## Calculated values of maximum gap near the Fermi level and substitution energy across point defects in crystals that contain oxygen

For 10 point defects in crystals that contain oxygen, the maximum gap near the Fermi level and substitution energy were calculated with LDA using VASP 6.6.1, and the results are collected in the table below.

| crystal | crystal structure | defect | max. gap near the Fermi level (eV) | substitution energy (eV) |
|---|---|---|---|---|
| Li2MnO3 | C2/m | Pt-doped, cell of 36 atoms | 0.71 | 6.4 |
| LiTaO3 | R3c | As-doped, cell of 40 atoms | 2.08 | 5.9 |
| ZrTi2Pb3O9 | Cm | N-doped, cell of 30 atoms | 1.46 | 5.3 |
| ZrSO | P2_13 | Cl-doped, cell of 24 atoms | 1.88 | 5.0 |
| MgO | rock salt | Na-doped, cell of 32 atoms | 5.04 | 4.8 |
| Cs2RbTaO8 | I-42m | As-doped, cell of 24 atoms | 1.63 | 2.7 |
| CaZrO3 | P3m1 | Lu-doped, +2% biaxial strain in the (0001) plane, cell of 30 atoms | 3.45 | 2.3 |
| BaZrO3 | cubic perovskite | Ta-doped, cell of 35 atoms | 3.05 | 2.0 |
| ZrTiPb2S2O4 | I4mm | Br-doped, cell of 30 atoms | 1.28 | 0.6 |
| MgZn2CdO4 | Pm | In-doped, cell of 32 atoms | 0.68 | -0.7 |

The highest substitution energy in the table belongs to Pt-doped Li2MnO3, at 6.4 eV, and the lowest to In-doped MgZn2CdO4, at -0.7 eV. No clear trend links the substitution energy to the maximum gap near the Fermi level across this set. Each defect is neutral, and its energy assumes that atoms are exchanged with the pure elements.